Using VASP 6.6.1 at the r2SCAN+rVV10 level, we calculated the electron affinity, energy above the bulk and ionisation energy of 6 sheets that contain oxygen. The table summarizes the results.

| crystal | form | electron affinity (eV) | energy above the bulk (J/m²) | ionisation energy (eV) |
|---|---|---|---|---|
| PdN2O6 | 2 layers | 5.4 | 0.40 | 7.3 |
| CoMoTeO6 | 2 layers | 5.0 | 0.55 | 6.6 |
| ZnMoO4 | 2 layers | 4.9 | 0.43 | 8.0 |
| GeO | 3 layers | 3.6 | 0.65 | 5.1 |
| FeH2O2 | 3 layers | 1.0 | 0.72 | 1.2 |
| NiH2O2 | 2 layers | 0.9 | 0.72 | 2.8 |

Crystals with a higher energy above the bulk tend to have a smaller electron affinity. Compared with ZnMoO4, CoMoTeO6 has a higher energy above the bulk, 0.55 J/m² against 0.43 J/m², and nevertheless a larger electron affinity, 5.0 eV against 4.9 eV.